**Calculated maximum gap near the Fermi level and distance to the site's neighbours of point defects in crystals that contain zinc**

For 11 point defects in crystals that contain zinc, the table gives maximum gap near the Fermi level and distance to the site's neighbours as calculated with PBEsol in the unnamed plane-wave code.

```
crystal,crystal structure,defect,max. gap near the Fermi level (eV),mean distance to neighbours (Å)
Mg2ZnO3,P-3m1,"Bi-doped, cell of 48 atoms",1.6,2.30
ZnO,wurtzite,5.56% Te,1.1,2.34
ZnSiO3,R-3,"B-doped, cell of 40 atoms",3.4,2.04
Zn2PN3,Cmc2_1,25% Hg,1.5,2.28
ZnCdHgTe3,P3m1,"Bi-doped, −2.4% biaxial strain in the (0001) plane, cell of 24 atoms",0.3,3.01
Zn2Cd5Se6S,R3m,20% Li,0.6,2.56
ZnCu2SiSe4,I-4,"Al-doped, cell of 32 atoms",0.5,2.43
ZnGeP2,I-42d,"Cu-doped, cell of 40 atoms",0.9,2.25
ZnS,P6_3mc,6.25% Sn,0.7,2.67
ZnGa2S4,–,"In-doped, sheet, cell of 28 atoms",1.3,2.59
ZnTe,zinc blende,"Be-doped, cell of 32 atoms",1.4,2.46
```

The distance to the site's neighbours ranges from 2.04 Å for B-doped ZnSiO3 to 3.01 Å for Bi-doped ZnCdHgTe3. Distance to the site's neighbours and maximum gap near the Fermi level tend to move in opposite directions, a larger distance to the site's neighbours mostly paired with a smaller maximum gap near the Fermi level. Compare In-doped ZnGa2S4 with Al-doped ZnCu2SiSe4: distance to the site's neighbours 2.59 Å against 2.43 Å, maximum gap near the Fermi level 1.3 eV against 0.5 eV. The distance to the site's neighbours of In-doped ZnGa2S4 is larger, and still its maximum gap near the Fermi level is larger. Likewise, Be-doped ZnTe combines a larger distance to the site's neighbours than Cu-doped ZnGeP2 (2.46 Å against 2.25 Å) with a larger maximum gap near the Fermi level (1.4 eV against 0.9 eV). The 3 crystals that contain oxygen have a mean distance to the site's neighbours of 2.23 Å, the others one of 2.53 Å.